**Crystals of space group R-3m: density of states near the Fermi level and Fermi velocity**

For 10 crystals of space group R-3m I ran r2SCAN calculations in VASP. The table gives the resulting density of states near the Fermi level and Fermi velocity. Before computing the values, I relaxed the structures with PBE. The mean atomic mass follows from the formula alone.

```
crystal	mean atomic mass (u)	DOS within 0.2 eV of the Fermi level (states/eV per atom)	mean Fermi velocity (×10⁵ m/s)
CrCuSe2	68	0.2	4.3
Cd2TeSe	108	0.2	4.2
LiTiS2	30	0.3	2.9
MgZn	45	0.4	12.0
NbWC2	75	0.4	7.2
Hg2SeS	128	0.4	4.9
Ti2Si	41	0.5	2.3
GaInAs2	84	0.6	7.4
Ti2C	36	0.6	3.0
CrPd3	93	1.0	3.5
```

I find no clear relation between the density of states near the Fermi level and the Fermi velocity in this table. 3 crystals contain selenium. Their density of states near the Fermi level averages 0.3 states/eV per atom, against 0.5 states/eV per atom for the remaining ones.